# Calculated values of density of states near the Fermi level, maximum zone-centre phonon frequency without LO shift and minimum optical phonon frequency across crystals of three elements

The table that follows reports the density of states near the Fermi level, maximum zone-centre phonon frequency without LO shift and minimum optical phonon frequency of 8 crystals of three elements, each calculated with PBEsol in CP2K 2026.2.

\begin{tabular}{lrrrr}
\hline
crystal & structure & DOS within 0.2 eV of the Fermi level (states/eV per atom) & max. phonon at Γ, no LO shift (cm⁻¹) & min. optical phonon at Γ (cm⁻¹) \\
\hline
SiGe3C2 & P3m1 & 0.23 & 786 & -278.6 \\
Al4Ni3Rh & P4/mmm & 0.51 & 405 & 125.2 \\
AlAgTe2 & P3m1 & 0.22 & 283 & 54.7 \\
TaPtSi & half-Heusler & 1.17 & 256 & 174.5 \\
Sr3ZnO & Pm-3m & 0.93 & 246 & 71.1 \\
TaCo2Ir & P4/mmm & 0.78 & 243 & 129.1 \\
Co2AuSn & P4/mmm & 0.90 & 233 & 84.1 \\
CuAsTe2 & R-3m & 0.39 & 172 & -53.0 \\
\hline
\end{tabular}

The density of states near the Fermi level ranges from 0.22 states/eV per atom for AlAgTe2 up to 1.17 states/eV per atom for TaPtSi. The minimum optical phonon frequency and the density of states near the Fermi level largely move together, so a higher minimum optical phonon frequency mostly comes with a higher density of states near the Fermi level. The trend does not hold for Al4Ni3Rh and Sr3ZnO. Although the minimum optical phonon frequency of Al4Ni3Rh, 125.2 cm⁻¹, is higher than that of Sr3ZnO, 71.1 cm⁻¹, its density of states near the Fermi level is lower, at 0.51 states/eV per atom against 0.93 states/eV per atom. As is customary, imaginary phonon frequencies are reported here as negative values, and a structure that shows one is not stable in the form considered.